### Table of lattice parameter c and minimum direct gap for crystals of space group P2_1/m that contain nitrogen

For 12 crystals of space group P2_1/m that contain nitrogen, the lattice parameter c and minimum direct gap were calculated with PBEsol, using the unnamed code, and are given in the following table.

| crystal | c (Å) | minimum direct gap (eV) |
|---|---|---|
| Si2GeN4 | 7.77 | 3.749 |
| Th2BrN2Cl | 8.12 | 2.509 |
| Si2CN4 | 7.29 | 2.377 |
| HfSi2N4 | 7.91 | 2.265 |
| ZrSi2N4 | 7.93 | 1.895 |
| SiGeSnN4 | 8.20 | 1.770 |
| Hf2GeN4 | 8.61 | 1.561 |
| YAl2N3 | 7.50 | 1.431 |
| Sc2GaInN4 | 10.46 | 1.371 |
| YGa2N3 | 8.54 | 1.163 |
| Ba2ZnAsN | 9.04 | 0.601 |
| GeSn2N4 | 8.61 | 0.533 |

With respect to the minimum direct gap, the extremes are Si2GeN4 at 3.749 eV and GeSn2N4 at 0.533 eV. The lattice parameter c and the minimum direct gap tend to move in opposite directions across the table. An exception is Th2BrN2Cl compared with YAl2N3. Although Th2BrN2Cl has the larger lattice parameter c, 8.12 Å against 7.50 Å, its minimum direct gap of 2.509 eV is larger than the 1.431 eV of YAl2N3. A further exception is Sc2GaInN4, whose lattice parameter c of 10.46 Å is larger than the 8.61 Å of GeSn2N4, while its minimum direct gap of 1.371 eV is larger than that of GeSn2N4 (0.533 eV). Averaged over the 5 crystals that contain silicon, the minimum direct gap is 2.411 eV, compared with 1.310 eV for the others.